We calculate the lattice parameter c and elastic constant C13 of 6 crystals of space group I-4m2 that contain nickel with PBEsol in the unnamed code, and the following table reports the results.

| crystal | c (Å) | C13 (GPa) |
|---|---|---|
| CaCoNiGe2 | 10.125 | 79.21 |
| CaCoNiSn2 | 10.931 | 72.18 |
| CaCoNiSi2 | 9.778 | 91.73 |
| SrNiAgAs2 | 10.574 | 64.92 |
| InNiAu2 | 8.038 | 139.75 |
| NbAl2Ni | 8.095 | 116.40 |

As a rule, though not without exception, the crystals with the larger lattice parameter c show the lower elastic constant C13. One exception concerns CaCoNiSn2 and SrNiAgAs2: CaCoNiSn2 has the larger lattice parameter c, 10.931 Å compared with 10.574 Å, but its elastic constant C13, 72.18 GPa, is higher than the 64.92 GPa of SrNiAgAs2. The series CaCoNiSi2 91.73 GPa, CaCoNiGe2 79.21 GPa, CaCoNiSn2 72.18 GPa changes only one element, moving down its group, and the elastic constant C13 drops at each step. Averaged over the 3 crystals that contain calcium, the elastic constant C13 is 81.04 GPa. For the rest of the table it is 107.02 GPa.